Below, 15 films that contain gallium are compared by their mean nearest-neighbour distance and density of states near the Fermi level, each calculated with PBEsol as implemented in GPAW 26.7.0.

```
crystal          crystal structure                     film  mean nearest-neighbour distance (Å)  DOS within 0.2 eV of the Fermi level (states/eV per atom)
Ga10In3C2(0001)                  –  12 Å, In at the surface                                2.183                                                        0.3
GaNi2Sb(100)                Pmn2_1                    5.5 Å                                2.399                                                        0.7
Ta9Ga4B2(100)                    –   10 Å, B at the surface                                2.437                                                        0.7
Ga3Pt2(0001)                     –  10 Å, Ga at the surface                                2.568                                                        0.2
MnGa(110)                   P4/mmm                    9.4 Å                                2.584                                                        0.7
V2Ga4Pb(100)                     –   9 Å, Pb at the surface                                2.594                                                        0.6
TiGaSb(100)                   Fdd2                    3.9 Å                                2.608                                                        0.6
Ga4Au3Sb2(111)                   –  10 Å, Sb at the surface                                2.646                                                        0.3
SrAl2Ga2(010)                 Imm2                    4.5 Å                                2.766                                                        0.6
TiGa(110)                   P4/mmm                   21.6 Å                                2.768                                                        0.8
Al6Ga(100)                    C2/m                   14.1 Å                                2.786                                                        0.4
ScNbGa2(110)                P4/mmm                    4.1 Å                                2.790                                                        0.8
BaGa4Sn(11-20)                P3m1                    7.1 Å                                2.795                                                        0.3
Al3Ga2(010)                   Immm                   10.3 Å                                2.800                                                        0.5
GaInTe2(11-20)                R-3m                    6.3 Å                                2.809                                                        0.3
```

Knowing the mean nearest-neighbour distance of a crystal here tells us little about its density of states near the Fermi level.